Each row of the table is one of 13 crystals of four elements. The columns hold formation energy, density of states near the Fermi level and mean nearest-neighbour distance, and these were computed in the unnamed code with r2SCAN.

| crystal | formation energy (eV/atom) | DOS within 0.2 eV of the Fermi level (states/eV per atom) | mean nearest-neighbour distance (Å) |
|---|---|---|---|
| Ag2GePbO4 (P-3m1) | -0.6417 | 0.368 | 2.113 |
| ZrCoBC (P4/nmm) | -0.6721 | 0.292 | 1.841 |
| TiNbSiGe (Cm) | -0.4198 | 0.418 | 2.574 |
| Pd2Ru2SiGe (P-6m2) | -0.1490 | 0.652 | 2.506 |
| NbRuMoC (P-6m2) | -0.2042 | 0.579 | 2.283 |
| Ti4AlInC2 (P-6m2) | -0.8259 | 0.302 | 2.321 |
| Ti2TaNbC4 (P4/mmm) | -0.9316 | 0.292 | 2.187 |
| BaLaCo2O6 (P4/mmm) | -2.2311 | 0.464 | 2.078 |
| ZrTi2TaN4 (P4mm) | -1.6760 | 0.395 | 2.112 |
| AlGaBiAs (R3m) | -0.1711 | 0.048 | 2.540 |
| NbW2CN2 (Cm) | -0.6258 | 0.303 | 2.174 |
| La2MgTlAg4 (P4/mmm) | -0.2720 | 0.690 | 3.115 |
| Ta2NbWSi4 (Pmm2) | -0.2081 | 0.434 | 2.582 |

On the whole, a larger mean nearest-neighbour distance goes with a higher formation energy in this table. A few crystals may not follow this. The tendency does not hold everywhere. Take La2MgTlAg4 and Pd2Ru2SiGe. The mean nearest-neighbour distance of La2MgTlAg4 is 3.115 Å and that of Pd2Ru2SiGe is 2.506 Å, so La2MgTlAg4 has the larger mean nearest-neighbour distance. Even so, the formation energy of La2MgTlAg4 is lower than that of Pd2Ru2SiGe, -0.2720 eV/atom compared with -0.1490 eV/atom. The mean nearest-neighbour distance alone does not fix the formation energy. Ag2GePbO4 and BaLaCo2O6 have a similar mean nearest-neighbour distance, 2.113 Å and 2.078 Å, and still a clearly different formation energy, -0.6417 eV/atom and -2.2311 eV/atom.